For 14 crystals that contain nickel, the net spin moments per atom were computed at the PBEsol level with VASP. The values are given in the table. The mean atomic mass in the table was obtained directly from the formula and not from the calculations.

| crystal | net moment per atom (μB) | mean atomic mass (u) |
|---|---|---|
| NiPt2Ir2 (C2/m) | 0.044 | 167 |
| Fe7Ni (P-6m2) | 0.208 | 56 |
| NiCu5O8 (R-3m) | 0.218 | 36 |
| V2NiO6 (P-1) | 0.222 | 29 |
| NaNiO2 (R-3m) | 0.250 | 28 |
| Cd2Co3Ni3N2 (P-4m2) | 0.369 | 61 |
| Ni2Cu2Ru (C2/m) | 0.370 | 69 |
| NiPd (Fd-3m) | 0.532 | 83 |
| CoNi2Cu (P2/m) | 0.673 | 60 |
| Fe2Ni3Ru3 (Pmmm) | 0.768 | 74 |
| MnInNiCu (P4/nmm) | 0.963 | 73 |
| MnFe2Ni7Pd2 (P4mm) | 1.180 | 66 |
| Co3Ni2 (P-3m1) | 1.222 | 59 |
| Fe4Co2NiPd (P4mm) | 1.915 | 63 |

Among these crystals, the net spin moment per atom was largest for Fe4Co2NiPd, with 1.915 μB, and smallest for NiPt2Ir2, with 0.044 μB. The mean atomic mass and the net spin moment per atom did not follow each other in any evident way. The mean net spin moment per atom was 1.209 μB among the 3 crystals that contain palladium and 0.482 μB among the others.